# Computed work function and density of states near the Fermi level of selected sheets that contain selenium

For 6 sheets that contain selenium, the work function and density of states near the Fermi level were calculated with SIESTA 5.4.2 at the LDA level and are given in the table. Before the calculations, the structures were relaxed using r2SCAN+D3(BJ).

```
crystal             form  work function (eV)  DOS within 0.2 eV of the Fermi level (states/eV per atom)
NbMoSe4         2 layers                 5.9                                                       0.64
HfTaSe2S2   single layer                 5.3                                                       0.37
Nb2PdSe2S4  single layer                 5.6                                                       0.18
NbSnSeS3    single layer                 5.7                                                       0.21
HfTiTe2Se2  single layer                 5.2                                                       0.33
HfTiSe4         3 layers                 5.6                                                       0.19
```

The work function is largest for NbMoSe4 (5.9 eV) and smallest for HfTiTe2Se2 (5.2 eV). Comparing the density of states near the Fermi level with the work function for these crystals gives no clear relation.